## Films with (100) faces and their calculated band gap, ionisation energy and electron affinity

The following table presents calculated values of the band gap, ionisation energy and electron affinity for 14 films with (100) faces. The calculations were performed in GPAW with HSE06@PBE. The calculations were performed on crystal structures that had first been relaxed with PBEsol.

<table>
<tr><th>crystal</th><th>crystal structure</th><th>film</th><th>band gap (eV)</th><th>ionisation energy (eV)</th><th>electron affinity (eV)</th></tr>
<tr><td>BaCdPF(100)</td><td>P4/nmm</td><td>4.3 Å</td><td>1.527</td><td>4.11</td><td>2.6</td></tr>
<tr><td>Sr2MgB2S6(100)</td><td>C2/m</td><td>4.8 Å</td><td>3.022</td><td>5.02</td><td>2.0</td></tr>
<tr><td>Ga3SbAs2(100)</td><td>Imm2</td><td>6.2 Å</td><td>0.665</td><td>5.15</td><td>4.5</td></tr>
<tr><td>BiSbSe3(100)</td><td>Pnma</td><td>17.4 Å</td><td>1.443</td><td>5.52</td><td>4.1</td></tr>
<tr><td>BaIF(100)</td><td>P4/nmm</td><td>11.5 Å</td><td>4.519</td><td>5.77</td><td>1.3</td></tr>
<tr><td>ZrSiO4(100)</td><td>I-4m2</td><td>7.4 Å</td><td>4.906</td><td>7.08</td><td>2.2</td></tr>
<tr><td>ZnSiO3(100)</td><td>C2/m</td><td>17.6 Å</td><td>3.328</td><td>7.74</td><td>4.4</td></tr>
<tr><td>MgSiO3(100)</td><td>C2/m</td><td>20.7 Å</td><td>5.113</td><td>7.93</td><td>2.8</td></tr>
<tr><td>SiO2(100)</td><td>P4_32_12</td><td>12.6 Å</td><td>4.392</td><td>8.18</td><td>3.8</td></tr>
<tr><td>Al2O3(100)</td><td>C2/m</td><td>17.3 Å</td><td>6.096</td><td>8.20</td><td>2.1</td></tr>
<tr><td>HfO2(100)</td><td>rutile</td><td>7.2 Å</td><td>5.711</td><td>8.77</td><td>3.1</td></tr>
<tr><td>HfSnO4(100)</td><td>Cmmm</td><td>13.6 Å</td><td>3.150</td><td>8.77</td><td>5.6</td></tr>
<tr><td>HfSiO4(100)</td><td>P4/nbm</td><td>7.5 Å</td><td>5.962</td><td>8.81</td><td>2.9</td></tr>
<tr><td>SnSiO4(100)</td><td>P-42_1m</td><td>4.5 Å</td><td>4.477</td><td>9.33</td><td>4.9</td></tr>
</table>

The ionisation energy ranges from 4.11 eV for BaCdPF(100) to 9.33 eV for SnSiO4(100). Crystals with a higher ionisation energy tend to have a larger band gap as well, although the relation is not strict. Compared with ZrSiO4(100), HfSnO4(100) has the higher ionisation energy (8.77 eV against 7.08 eV) and nevertheless the smaller band gap (3.150 eV against 4.906 eV), contrary to the tendency.